This table holds the electron affinity and ionisation energy of 7 single layers that contain sulfur. All values were computed in GPAW 26.7.0 at the HSE06@PBE level. Before these calculations, the structures had been relaxed with r2SCAN+D3(BJ).

| crystal | electron affinity (eV) | ionisation energy (eV) |
|---|---|---|
| As2S3 | 3.295 | 6.47 |
| SiS2 | 3.461 | 6.25 |
| Sb2S3 | 3.841 | 5.82 |
| In2SeS | 4.130 | 6.60 |
| SnSeS | 4.961 | 6.65 |
| Bi2S3 | 5.073 | 6.79 |
| HfSn2S6 | 5.274 | 7.21 |

Sorting by ionisation energy roughly sorts by electron affinity as well, in the same direction. As2S3 and Sb2S3 go the other way. Although the ionisation energy of As2S3 is higher (6.47 eV versus 5.82 eV), its electron affinity of 3.295 eV is smaller than the 3.841 eV found for Sb2S3. In2SeS and SnSeS have nearly the same ionisation energy, 6.60 eV and 6.65 eV, yet their electron affinities clearly differ: 4.130 eV and 4.961 eV.